### Results for crystals of space group F-43m that contain rhodium: Fermi velocity and lattice parameter a

Here we collect Fermi velocity and lattice parameter a of 11 crystals of space group F-43m that contain rhodium, each value calculated with PBEsol using GPAW 26.7.0.

| crystal | mean Fermi velocity (×10⁵ m/s) | a (Å) |
|---|---|---|
| Li2AlRh | 7.7 | 5.97 |
| Li2InRh | 7.5 | 6.24 |
| LiCuRhBi | 5.3 | 6.32 |
| LiPdRhBi | 4.3 | 6.37 |
| MnNiRhSn | 4.1 | 6.11 |
| MnNiRhPb | 4.0 | 6.21 |
| LiNiRhBi | 3.8 | 6.21 |
| MnNiRhSi | 3.5 | 5.81 |
| MnNiRhGe | 3.5 | 5.89 |
| LiPtRhBi | 2.9 | 6.39 |
| TiAgRhRu | 2.3 | 6.17 |

For this set, knowing the Fermi velocity tells us little about the lattice parameter a. The lattice parameter a is largest for LiPtRhBi (6.39 Å) and smallest for MnNiRhSi (5.81 Å).